Calculations with PET-OMAD-S in UPET give the density and volume per atom of 12 crystals of space group P4mm that contain oxygen. The table collects the results. The column for mean atomic mass is taken from the formula alone, not from the calculations.

<table>
<tr><th>crystal</th><th>density (g/cm³)</th><th>volume per atom (Å³)</th><th>mean atomic mass (u)</th></tr>
<tr><td>MgZnO2</td><td>5.289</td><td>9.6</td><td>30</td></tr>
<tr><td>CaTi2PbO6</td><td>6.041</td><td>12.1</td><td>44</td></tr>
<tr><td>LiNbO3</td><td>3.938</td><td>12.5</td><td>30</td></tr>
<tr><td>KNbO3</td><td>4.658</td><td>12.8</td><td>36</td></tr>
<tr><td>TiSnPb2O6</td><td>8.554</td><td>13.1</td><td>68</td></tr>
<tr><td>ZrTiPb2O6</td><td>8.052</td><td>13.4</td><td>65</td></tr>
<tr><td>CrTeO6</td><td>4.220</td><td>13.6</td><td>34</td></tr>
<tr><td>HfSnPb2O6</td><td>9.658</td><td>13.9</td><td>81</td></tr>
<tr><td>ZrSnPb2O6</td><td>8.524</td><td>14.0</td><td>72</td></tr>
<tr><td>TaInAg2O5</td><td>7.656</td><td>14.3</td><td>66</td></tr>
<tr><td>RbNbO3</td><td>4.686</td><td>16.0</td><td>45</td></tr>
<tr><td>ZrPbSeO2</td><td>7.104</td><td>19.1</td><td>82</td></tr>
</table>

Among these crystals, the volume per atom of ZrPbSeO2 is largest, namely 19.1 Å³. That of MgZnO2 is smallest, namely 9.6 Å³. On the whole, the volume per atom is larger where the mean atomic mass is higher. This is a tendency, not a law. Compare TiSnPb2O6 and RbNbO3. The mean atomic mass of TiSnPb2O6 is higher, at 68 u against 45 u. Yet its volume per atom is smaller: 13.1 Å³ against 16.0 Å³. A similar mean atomic mass does not imply a similar volume per atom. For HfSnPb2O6 the values are 81 u and 13.9 Å³. For ZrPbSeO2 they are 82 u and 19.1 Å³. Consider the 3 crystals that contain zirconium. Their mean volume per atom is 15.5 Å³. The remaining crystals average 13.1 Å³. These calculations cannot tell us whether every crystal listed can be made. Some are known only on paper.